### Volume per atom and minimum optical phonon frequency across crystals that contain palladium

The volume per atom and minimum optical phonon frequency shown below for 17 crystals that contain palladium were calculated with HSE06, with every run done in the unnamed plane-wave code.

```
crystal            volume per atom (Å³)  min. optical phonon at Γ (cm⁻¹)
Pd5Sn (R32)                       15.62                            65.87
In4CoPd (P4/mmm)                  20.55                            80.80
NiCuPd4Sn2 (Pmmm)                 15.13                            80.98
PdPt3 (I4/mmm)                    15.02                            63.50
Cu3Pd (I4/mmm)                    12.81                           142.73
Cu4PdSn (C2)                      14.06                            81.92
Pd3RuSi8 (Pm-3m)                  15.36                           101.98
NiPd3Si8 (Pm-3m)                  15.17                            63.84
In4AuPd (P4/mmm)                  22.73                            68.26
Y3Zn2Pd (P4/mmm)                  22.55                            71.29
NiCuPdSn (Pmmm)                   14.26                           115.87
CoPd3Si8 (Pm-3m)                  14.78                           105.15
TiPd (Pmma)                       15.36                            81.84
In4NiPd (P4/mmm)                  20.66                            79.79
NiPdO2 (R-3m)                     10.53                          -295.74
Au3Pd (I4/mmm)                    16.86                            87.07
InCuPd2 (I4/mmm)                  15.38                           118.80
```

Across the table, the volume per atom does not follow the minimum optical phonon frequency in any obvious way. Averaged over the 4 crystals that contain indium, the volume per atom is 19.83 Å³. For the remaining crystals the mean is 15.19 Å³.

Some frequencies in the table are listed as negative. By convention, these are imaginary frequencies, and they show that the structure, as given, is not stable.